Antimony-doped crystals: change in volume per atom and substitution energy

The table below gives the change in volume per atom and substitution energy of 11 antimony-doped crystals, calculated with r2SCAN+D3(BJ) in VASP 6.6.1.

```
crystal     crystal structure                      defect  change in volume (%)  substitution energy (eV)
Bi2Te3                   R-3m  Sb-doped, cell of 35 atoms                −1.509                      1.07
Ga2TeSe                 P-6m2  Sb-doped, cell of 32 atoms                −1.198                      1.36
W2Mo2Te3S5               P3m1  Sb-doped, cell of 36 atoms                −0.127                      1.04
WMo3Se4S4                 R3m  Sb-doped, cell of 24 atoms                 0.246                      2.10
Sn4SeS7                    Pm  Sb-doped, cell of 24 atoms                 0.439                      1.13
WTeSe                  P6_3mc  Sb-doped, cell of 24 atoms                 0.540                      2.11
HfPtSe2S2                  Pm  Sb-doped, cell of 24 atoms                 0.566                      1.69
WMoSe2S2                 P3m1  Sb-doped, cell of 24 atoms                 1.234                      2.12
ZrSnSeS3                 P3m1  Sb-doped, cell of 24 atoms                 1.364                      1.90
Ga2SeS                    R3m  Sb-doped, cell of 28 atoms                 1.702                      2.20
TaSe2                P6_3/mmc  Sb-doped, cell of 24 atoms                 3.310                      3.51
```

Taken as a whole, the table suggests that a higher substitution energy usually accompanies a larger change in volume per atom. Sb-doped HfPtSe2S2 and Sb-doped WMo3Se4S4 illustrate an exception: the change in volume per atom of Sb-doped HfPtSe2S2 (0.566 %) is larger than that of Sb-doped WMo3Se4S4 (0.246 %), but the substitution energy of Sb-doped HfPtSe2S2 (1.69 eV) is lower than that of Sb-doped WMo3Se4S4 (2.10 eV). Sb-doped ZrSnSeS3 and Sb-doped WTeSe also run against the tendency, in that the larger change in volume per atom belongs to Sb-doped ZrSnSeS3 (1.364 %, against 0.540 % for Sb-doped WTeSe), while the substitution energy of Sb-doped ZrSnSeS3, 1.90 eV, is lower than the 2.11 eV found for Sb-doped WTeSe. The 4 crystals that contain tellurium have a mean substitution energy of 1.40 eV, against 2.09 eV for the rest. The substitution energy ranges from 1.04 eV for Sb-doped W2Mo2Te3S5 up to 3.51 eV for Sb-doped TaSe2. The defects considered carry no charge. Their energies assume that atoms are exchanged with the pure elements.